Using the unnamed code with rVV10, the elastic constant C12, Young's modulus and elastic constant C13 were calculated for each of 7 crystals of space group P3m1 that contain sulfur, and the table records the results.

```
crystal      C12 (GPa)  Young's modulus (GPa)  C13 (GPa)
Mo4TeS7          48.81                   85.3      13.76
PtSnSe2S2        43.70                   56.8      26.95
HfSnSeS3         29.32                   52.1      12.55
TiSnSeS3         31.20                   51.1      13.53
ZrSnSeS3         29.54                   50.5      12.80
TiSnSe2S2        30.64                   50.2      15.17
Zr4Te3Se3S2      44.64                   27.6      17.11
```

The elastic constant C13 was highest for PtSnSe2S2 and lowest for HfSnSeS3, with values of 26.95 GPa and 12.55 GPa. The table showed a tendency for the elastic constant C12 to be higher in crystals whose elastic constant C13 was higher. For PtSnSe2S2 compared with Mo4TeS7, the tendency was reversed. The elastic constant C13 was 26.95 GPa against 13.76 GPa, while the elastic constant C12 was 43.70 GPa against 48.81 GPa, so PtSnSe2S2 had the higher elastic constant C13 and still the lower elastic constant C12. The values TiSnSeS3 13.53 GPa, ZrSnSeS3 12.80 GPa, HfSnSeS3 12.55 GPa showed the elastic constant C13 falling at each step as one element was taken further down its group.